Point defects in crystals that contain silicon and their calculated change in volume per atom, maximum gap near the Fermi level and distance to the site's neighbours

The table below lists the change in volume per atom, maximum gap near the Fermi level and distance to the site's neighbours of 17 point defects in crystals that contain silicon, calculated with PBEsol in the unnamed code.

\begin{tabular}{lrrrrr}
\hline
crystal & crystal structure & defect & change in volume (\%) & max. gap near the Fermi level (eV) & mean distance to neighbours (Å) \\
\hline
HfSiO4 & P2\_1 & Al-doped, cell of 24 atoms & 5.634 & 4.64 & 1.75 \\
SiO2 & P4\_12\_12 & H-doped, cell of 48 atoms & 3.028 & 3.21 & 1.80 \\
Mg2SiO4 & P-3m1 & Sb-doped, cell of 42 atoms & 2.992 & 2.28 & 2.00 \\
SiGe3O8 & C2/m & Ga-doped, cell of 48 atoms & 1.793 & 2.18 & 1.94 \\
BeAg2SiS4 & I-4 & Ga-doped, cell of 40 atoms & 0.659 & 2.09 & 2.27 \\
SiC & R3m & 3.12\% Ga & 0.568 & 1.48 & 1.99 \\
ZnSiP2 & I-42d & Hg-doped, cell of 40 atoms & 1.098 & 1.18 & 2.49 \\
TiSiC2 & P3m1 & N-doped, cell of 48 atoms & -0.453 & 1.10 & 1.95 \\
Ga4SiSnO10 & Amm2 & 10\% N & 1.466 & 0.98 & 1.94 \\
MgCu2SiSe4 & Pmn2\_1 & S-doped, cell of 32 atoms & -1.074 & 0.91 & 2.29 \\
SnSiO4 & Cmmm & 12.5\% N & 1.712 & 0.63 & 2.06 \\
Si5PbN8 & R-3m & O-doped, cell of 28 atoms & 13.686 & 0.51 & 2.15 \\
Si2Ge & Cm & Sb-doped, cell of 24 atoms & 1.490 & 0.33 & 2.58 \\
ZnCu2SiSe4 & Pmn2\_1 & Ge-doped, cell of 32 atoms & 0.794 & 0.28 & 2.40 \\
SiGe & Cm & 4\% Bi & 1.246 & 0.26 & 2.68 \\
Ca3SiO & Imma & P-doped, cell of 30 atoms & 6.966 & 0.20 & 2.58 \\
Si9Sn & R3m & As-doped, cell of 40 atoms & -1.324 & 0.20 & 2.42 \\
\hline
\end{tabular}

The distance to the site's neighbours is largest for SiGe with 4% Bi (2.68 Å) and smallest for Al-doped HfSiO4 (1.75 Å). The distance to the site's neighbours tends to be smaller where the maximum gap near the Fermi level is larger, although the trend is not strict. An exception is Hg-doped ZnSiP2: its maximum gap near the Fermi level (1.18 eV) is larger than that of O-doped Si5PbN8 (0.51 eV), yet its distance to the site's neighbours (2.49 Å) is larger than that of O-doped Si5PbN8 (2.15 Å). The mean distance to the site's neighbours is 2.01 Å for the 7 crystals that contain oxygen and 2.32 Å for the rest of the set.